The maximum atomic spin moment, gap between filled and empty levels and change in volume per atom of 9 point defects in crystals that contain tin were computed with PBEsol. The unnamed code was used for all runs, and the table shows the results.

| crystal | crystal structure | defect | max. spin moment of an atom (μB) | gap between filled and empty levels (eV) | change in volume (%) |
|---|---|---|---|---|---|
| SnO2 | I4_1/amd | N-doped, cell of 30 atoms | 0.7 | 1.10 | 0.7 |
| SnSiO4 | Cmmm | 6.25% N | 0.6 | 0.91 | 0.9 |
| SnS2 | Fd-3m | Mo-doped, cell of 48 atoms | 1.1 | 0.17 | −0.3 |
| BaZr2SnO6 | Pmm2 | Bi-doped, cell of 40 atoms | 0.1 | 0.14 | 0.5 |
| Cu2ZnSnSe4 | I-4 | 20% Cr | 2.3 | 0.09 | −1.9 |
| Cu2ZnSnS4 | I-4 | Co-doped, cell of 32 atoms | 1.9 | 0.06 | −1.0 |
| SnC | P6_3mc | 6.25% V, +0.8% biaxial strain in the (0001) plane | 0.7 | 0.00 | −0.9 |
| BeAg2SnS4 | I-4 | V-doped, cell of 32 atoms | 0.9 | 0.00 | −2.3 |
| CuSnF6 | P-1 | Al-doped, cell of 32 atoms | 0.9 | 0.00 | −6.9 |

- Crystals with a larger change in volume per atom mostly have a larger gap between filled and empty levels as well.
- SnC with 6.25% V and Cu2ZnSnSe4 with 20% Cr go against this. SnC with 6.25% V has a larger change in volume per atom (−0.9 % against −1.9 %), yet its gap between filled and empty levels is smaller (0.00 eV against 0.09 eV).
- Of the crystals in the table, 3 contain oxygen. They average 0.72 eV in gap between filled and empty levels. The remaining crystals average 0.05 eV.